A computational survey of formation energy and mean nearest-neighbour distance in crystals of space group P4/mmm

I calculated the formation energy and mean nearest-neighbour distance of 20 crystals of space group P4/mmm with MACE-MPA-0 in MACE and list the results in the table below.

```
crystal      formation energy (eV/atom)  mean nearest-neighbour distance (Å)
SrCaTe2                         -1.7070                                3.284
SrZr3O6                         -2.8362                                2.249
BaSc2HfO6                       -3.0116                                2.154
Al2CoRu                         -0.6307                                2.533
Al2CoCu                         -0.4175                                2.492
BaCaTi2O6                       -3.2266                                2.122
Ag3SeS2                          0.2789                                2.856
La2Al8Ni                        -0.3626                                2.811
ZnPt                            -0.5707                                2.693
RbCa2Nb3O10                     -2.8466                                2.093
KYZr2O6                         -3.1690                                2.229
FePd6Pt                         -0.0754                                2.734
FeNi4Ir2Ge                      -0.1098                                2.536
InCuPd2                         -0.3991                                2.772
HfGa5Co                         -0.3789                                2.561
TiGa5Co                         -0.3628                                2.526
Fe2NiCu                          0.0461                                2.508
Ba2TaBiO6                       -2.5629                                2.272
SrTiGa2O6                       -2.0221                                2.053
Pt2SiGe                         -0.2504                                2.649
```

Crystals with a larger mean nearest-neighbour distance tend to have a higher formation energy as well. An exception is found for SrCaTe2 and Fe2NiCu: the mean nearest-neighbour distance of SrCaTe2 is larger (3.284 Å against 2.508 Å), yet its formation energy is lower (-1.7070 eV/atom against 0.0461 eV/atom). In terms of mean nearest-neighbour distance, SrCaTe2 (3.284 Å) and SrTiGa2O6 (2.053 Å) mark the two ends of the set.